Transverse speed of sound, shear modulus and mean nearest-neighbour distance of crystals of two elements: calculated values

For 9 crystals of two elements, the transverse speed of sound, shear modulus and mean nearest-neighbour distance were calculated with Quantum ESPRESSO at the AM05 level. The results are given in the table.

```
crystal              transverse speed of sound (km/s)  shear modulus (GPa)  mean nearest-neighbour distance (Å)
WO3 (P4/nmm)                                     3.74                 95.6                                1.833
WO3 (ReO3 type)                                  4.34                130.7                                1.906
Ir2P (antifluorite)                              2.53                104.6                                2.391
ZrN (rock salt)                                  4.64                159.4                                2.276
SrO (P6_3/mmc)                                   2.47                 26.0                                2.456
ZrO2 (fluorite)                                  4.20                111.1                                2.193
LiPt (CsCl type)                                 2.02                 55.8                                2.515
HfN (rock salt)                                  3.46                168.9                                2.250
TaC (rock salt)                                  3.99                233.7                                2.219
```

Of all entries, ZrN has the highest transverse speed of sound and LiPt the lowest, with 4.64 km/s and 2.02 km/s respectively. Where the mean nearest-neighbour distance is larger, the transverse speed of sound is mostly lower. ZrN goes against this: its mean nearest-neighbour distance is larger than that of WO3 (P4/nmm) (2.276 Å against 1.833 Å), yet its transverse speed of sound is higher (4.64 km/s against 3.74 km/s). For ZrN and HfN, the mean nearest-neighbour distance is nearly identical (2.276 Å and 2.250 Å), but the transverse speed of sound differs markedly (4.64 km/s and 3.46 km/s).